Each row is one of 10 films with (110) faces, with its calculated work function, surface energy and mean nearest-neighbour distance. The method was PBE, and the program was the unnamed code.

\begin{tabular}{lrrrrr}
\hline
crystal & crystal structure & film & work function (eV) & surface energy (J/m²) & mean nearest-neighbour distance (Å) \\
\hline
LaB5C(110) & P4mm & 11.8 Å & 4.52 & 1.983 & 1.81 \\
Sc2CN(110) & P4/mmm & 6.9 Å & 4.14 & 1.210 & 2.25 \\
AlCo(110) & CsCl type & 8.0 Å & 4.85 & 2.166 & 2.44 \\
AlRh(110) & CsCl type & 4.2 Å & 4.78 & 1.954 & 2.56 \\
CuAu(110) & P4/mmm & 6.2 Å & 4.88 & 1.114 & 2.69 \\
HfTi2(110) & C2/m & 8.8 Å & 3.55 & 1.808 & 2.77 \\
YCu(110) & CsCl type & 7.3 Å & 3.21 & 1.099 & 2.93 \\
Na2CdPb(110) & F-43m & 8.0 Å & 3.17 & 0.354 & 3.17 \\
In(110) & I4/mmm & 4.9 Å & 4.03 & 0.411 & 3.36 \\
PbBi(110) & P4/mmm & 10.0 Å & 3.68 & 0.322 & 3.39 \\
\hline
\end{tabular}

Where the mean nearest-neighbour distance is larger, the surface energy is mostly lower. AlRh(110) breaks the tendency. With 2.56 Å, its mean nearest-neighbour distance is larger than the 2.25 Å of Sc2CN(110). Its surface energy of 1.954 J/m² is higher than the 1.210 J/m² of Sc2CN(110). At the top for surface energy stands AlCo(110), with 2.166 J/m². At the bottom stands PbBi(110), with 0.322 J/m².